Crystals of space group R3m: band gaps

Unnamed-code calculations with HSE06 gave the band gaps of the 9 crystals of space group R3m tabulated below. Before these calculations, each structure was relaxed with PBE. Unlike the other columns, the mean atomic mass comes from the formula alone.

| crystal | mean atomic mass (u) | band gap (eV) |
|---|---|---|
| Al2PN | 24.7 | 0.172 |
| Ga4SbAsP2 | 67.2 | 0.195 |
| Li4CuAgAs2 | 43.6 | 0.686 |
| Li4CuAgSb2 | 55.3 | 0.881 |
| K2HN | 23.3 | 1.471 |
| Zn2In2CdO6 | 51.7 | 1.890 |
| Zn2Ga2CdO6 | 43.5 | 1.918 |
| Zn2Al2CdO6 | 35.7 | 2.190 |
| ZrHf2SnO8 | 57.9 | 3.919 |

Knowing the mean atomic mass says little here about the band gap.